The table gives calculated minimum direct gap, lattice parameter a and formation energy for 10 crystals of space group Fm-3m that contain oxygen. The calculations were done in VASP at the LAK level. Only the mean atomic mass is not a calculated result here. It follows from the formula alone.

| crystal | minimum direct gap (eV) | a (Å) | formation energy (eV/atom) | mean atomic mass (u) |
|---|---|---|---|---|
| Ca2ZrSnO6 | 4.40 | 8.17 | -2.961 | 39 |
| Ba2ScTaO6 | 3.76 | 8.31 | -3.567 | 60 |
| K2TaNbO6 | 2.35 | 8.04 | -2.959 | 45 |
| Sr2TiPbO6 | 2.18 | 8.21 | -2.685 | 53 |
| Ba2YTaO6 | 4.12 | 8.53 | -3.553 | 64 |
| ZrTiGe2O6 | 2.03 | 8.05 | -2.219 | 38 |
| Li2TaNbO6 | 2.55 | 7.91 | -2.802 | 38 |
| Na2TaNbO6 | 2.52 | 7.93 | -2.895 | 42 |
| Ba2TaGaO6 | 4.55 | 8.14 | -3.080 | 62 |
| Sr2SnPbO6 | 0.39 | 8.35 | -2.207 | 60 |

In general, the formation energy goes down as the minimum direct gap goes up, although not in every case. Ca2ZrSnO6 and Ba2ScTaO6 depart from this pattern. The minimum direct gap is larger for Ca2ZrSnO6 (4.40 eV) than for Ba2ScTaO6 (3.76 eV), yet the formation energy of Ca2ZrSnO6, at -2.961 eV/atom, is higher than the -3.567 eV/atom found for Ba2ScTaO6. On average, the minimum direct gap is 4.14 eV for the 3 crystals that contain barium and 2.35 eV for the rest. The minimum direct gap ranges from 0.39 eV for Sr2SnPbO6 up to 4.55 eV for Ba2TaGaO6. The minimum direct gap falls steadily along Li2TaNbO6 2.55 eV, Na2TaNbO6 2.52 eV, K2TaNbO6 2.35 eV, where one element moves down its group of the periodic table.